Calculated mean nearest-neighbour distance, work function and density of states near the Fermi level for films with (100) faces

The unnamed code was used to calculate mean nearest-neighbour distance, work function and density of states near the Fermi level at the r2SCAN level for 12 films with (100) faces, and the table reports the values obtained.

| crystal | crystal structure | film | mean nearest-neighbour distance (Å) | work function (eV) | DOS within 0.2 eV of the Fermi level (states/eV per atom) |
|---|---|---|---|---|---|
| BaAg2Ge2(100) | I4/mmm | 4.6 Å | 2.6950 | 3.3 | 0.668 |
| Zr2Sb(100) | I4/mmm | 6.1 Å | 2.9064 | 3.6 | 1.315 |
| ThGaSi(100) | I-4m2 | 6.2 Å | 2.6495 | 3.8 | 0.519 |
| Nb8Au(100) | I4/mmm | 19.3 Å | 2.7917 | 3.8 | 1.015 |
| ThPt2Si2(100) | P4/nmm | 8.5 Å | 2.5449 | 4.0 | 0.539 |
| VNi4Si2Ge(100) | – | 9 Å, V at the surface | 2.3161 | 4.1 | 0.437 |
| WMoSi4(100) | Cmmm | 11.2 Å | 2.5377 | 4.2 | 0.356 |
| SrCu2O3(100) | Cmmm | 9.8 Å | 1.9919 | 4.2 | 0.531 |
| Ta2Ni3(100) | P4/nmm | 4.7 Å | 2.4905 | 4.2 | 1.129 |
| TiWO4(100) | Pmma | 7.9 Å | 1.8647 | 4.5 | 0.163 |
| TiTaSi4(100) | Amm2 | 3.5 Å | 2.4429 | 4.7 | 0.729 |
| WO2(100) | rutile | 10.0 Å | 1.9225 | 5.9 | 0.305 |

Crystals with a larger mean nearest-neighbour distance mostly have a smaller work function. Compare WMoSi4(100) (mean nearest-neighbour distance 2.5377 Å, work function 4.2 eV) with VNi4Si2Ge(100) (mean nearest-neighbour distance 2.3161 Å, work function 4.1 eV). Here the crystal with the larger mean nearest-neighbour distance has the larger work function. For the subset of 3 crystals that contain oxygen, the average work function is 4.9 eV. The complementary subset averages 4.0 eV. Of all entries, WO2(100) has the largest work function, 5.9 eV, and BaAg2Ge2(100) the smallest, 3.3 eV.